Calculated mean nearest-neighbour distance and density of states near the Fermi level for crystals of space group R-3c

For 13 crystals of space group R-3c, the table reports the mean nearest-neighbour distance and density of states near the Fermi level. These are calculated values: VASP 6.6.1 was used with PBEsol throughout.

| crystal | mean nearest-neighbour distance (Å) | DOS within 0.2 eV of the Fermi level (states/eV per atom) |
|---|---|---|
| Li2Br3 | 2.581 | 1.03 |
| CdSeO3 | 1.920 | 0.65 |
| ZnWO3 | 2.003 | 0.41 |
| K2Br3 | 3.205 | 1.06 |
| LuPO3 | 1.814 | 0.61 |
| MnBO3 | 1.512 | 0.25 |
| NiBr3 | 2.419 | 0.98 |
| LiOsO3 | 1.911 | 0.52 |
| Na2F3 | 2.251 | 1.82 |
| Ti3N2 | 2.054 | 0.42 |
| Li2I3 | 2.825 | 0.97 |
| Li2Cl3 | 2.413 | 1.10 |
| NiSbO3 | 1.991 | 0.46 |

K2Br3 has the largest mean nearest-neighbour distance in this set, 3.205 Å, while MnBO3 has the smallest, 1.512 Å. Crystals with a larger mean nearest-neighbour distance mostly have a higher density of states near the Fermi level as well, though not in every case. ZnWO3 and LuPO3 go against this tendency. The mean nearest-neighbour distance of ZnWO3 (2.003 Å) is larger than that of LuPO3 (1.814 Å), yet its density of states near the Fermi level (0.41 states/eV per atom) is lower than the density of states near the Fermi level of LuPO3 (0.61 states/eV per atom). The same kind of exception appears for Li2I3 and Na2F3. Although Li2I3 has the larger mean nearest-neighbour distance, with 2.825 Å against 2.251 Å, the density of states near the Fermi level of Li2I3 is lower, at 0.97 states/eV per atom compared with 1.82 states/eV per atom for Na2F3.